The table below holds elastic constant C13, elastic constant C33 and density for 9 crystals that contain scandium. All values were calculated with SevenNet-l3i5+D3(BJ) using SevenNet.

<table>
<tr><th>crystal</th><th>C13 (GPa)</th><th>C33 (GPa)</th><th>density (g/cm³)</th></tr>
<tr><td>ScAl3O6 (R3)</td><td>121</td><td>355</td><td>3.97</td></tr>
<tr><td>Y2ScAlN4 (P-42m)</td><td>118</td><td>147</td><td>4.23</td></tr>
<tr><td>Sc3InO6 (R3)</td><td>118</td><td>226</td><td>4.76</td></tr>
<tr><td>ScGaCu2O4 (P-3m1)</td><td>115</td><td>461</td><td>5.34</td></tr>
<tr><td>ScTi2TaO8 (I-4)</td><td>114</td><td>255</td><td>6.03</td></tr>
<tr><td>ScZnTlO4 (R3m)</td><td>89</td><td>191</td><td>6.68</td></tr>
<tr><td>LuScO3 (R-3c)</td><td>72</td><td>148</td><td>6.80</td></tr>
<tr><td>LuScF6 (P-3m1)</td><td>27</td><td>334</td><td>5.36</td></tr>
<tr><td>LuScBr2O2 (P4mm)</td><td>17</td><td>39</td><td>6.09</td></tr>
</table>

Crystals with a higher density mostly have a lower elastic constant C13. Counterexample: density of ScZnTlO4 is higher than that of LuScF6 (6.68 g/cm³, 5.36 g/cm³), yet the elastic constant C13 of ScZnTlO4 is higher (89 GPa, 27 GPa).

Density is almost the same for ScTi2TaO8 and LuScBr2O2, 6.03 g/cm³ and 6.09 g/cm³. Elastic constant C13 differs clearly: 114 GPa and 17 GPa. Averaged over the 3 crystals that contain lutetium, the elastic constant C13 is 39 GPa. Over the rest it is 112 GPa. Of all entries, ScAl3O6 has the highest elastic constant C13 and LuScBr2O2 the lowest (121 GPa and 17 GPa).